## Density and volume per atom of crystals that contain fluorine

Listed here are 8 crystals that contain fluorine together with their density and volume per atom, which were obtained from CHGNet 0.3.0 calculations in the chgnet package. No calculation is involved in the mean atomic mass, which follows from the composition given by the formula.

| crystal | structure | density (g/cm³) | mean atomic mass (u) | volume per atom (Å³) |
|---|---|---|---|---|
| MgBrF | P6_3/mmc | 2.938 | 41 | 23.208 |
| ZnF2 | P6_222 | 2.559 | 34 | 22.361 |
| In2FeF4 | I4/mmm | 4.963 | 52 | 17.279 |
| NbO2F | P4/mmm | 3.764 | 36 | 15.873 |
| FeF3 | R-3c | 3.462 | 28 | 13.532 |
| MgCoF4 | Cmmm | 3.741 | 27 | 11.779 |
| NiF2 | rutile | 4.638 | 32 | 11.539 |
| Li2MnF5 | C2/c | 3.042 | 20 | 11.179 |

In most cases, a higher mean atomic mass goes together with a larger volume per atom. An exception is In2FeF4: its mean atomic mass (52 u) is higher than that of MgBrF (41 u), yet its volume per atom, 17.279 Å³, is smaller than that of MgBrF (23.208 Å³). Across the table, the volume per atom ranges from 11.179 Å³ for Li2MnF5 to 23.208 Å³ for MgBrF.